# Crystals that contain chlorine: minimum direct gap, mean nearest-neighbour distance and minimum optical phonon frequency

I calculated the minimum direct gap, mean nearest-neighbour distance and minimum optical phonon frequency of 9 crystals that contain chlorine with LDA, using CP2K 2026.2, and the values are collected in the table below. The mean atomic mass is not something I calculated. It follows directly from the formula.

| crystal | structure | mean atomic mass (u) | minimum direct gap (eV) | mean nearest-neighbour distance (Å) | min. optical phonon at Γ (cm⁻¹) |
|---|---|---|---|---|---|
| CuBiSbCl | P3m1 | 107 | 0.70 | 2.527 | 26.58 |
| CuBiAsCl | P3m1 | 96 | 0.75 | 2.416 | 31.92 |
| InAgAsCl | P3m1 | 83 | 0.19 | 2.530 | 26.22 |
| Ca2BiCl | P3m1 | 81 | 0.94 | 2.850 | 83.41 |
| CuSbPCl | P3m1 | 63 | 0.77 | 2.510 | 40.43 |
| CdCl2 | R-3m | 61 | 3.29 | 2.620 | 136.72 |
| AlCuBr2Cl2 | Cm | 54 | 1.43 | 2.389 | 55.70 |
| Ca3SbCl3 | Pm-3m | 50 | 1.54 | 2.906 | 63.44 |
| Ti2BrN2Cl | Pmm2 | 40 | 0.49 | 2.146 | 81.06 |

CdCl2 comes out on top in minimum optical phonon frequency at 136.72 cm⁻¹, while InAgAsCl sits at the bottom with 26.22 cm⁻¹. I see a general trend: a higher minimum optical phonon frequency usually comes with a larger minimum direct gap. One case that goes against this is Ti2BrN2Cl and CuSbPCl: Ti2BrN2Cl has the higher minimum optical phonon frequency of the two (81.06 cm⁻¹ against 40.43 cm⁻¹), yet its minimum direct gap of 0.49 eV is smaller than the 0.77 eV of CuSbPCl. The 4 crystals that contain copper have a mean minimum optical phonon frequency of 38.66 cm⁻¹. For the others it is 78.17 cm⁻¹.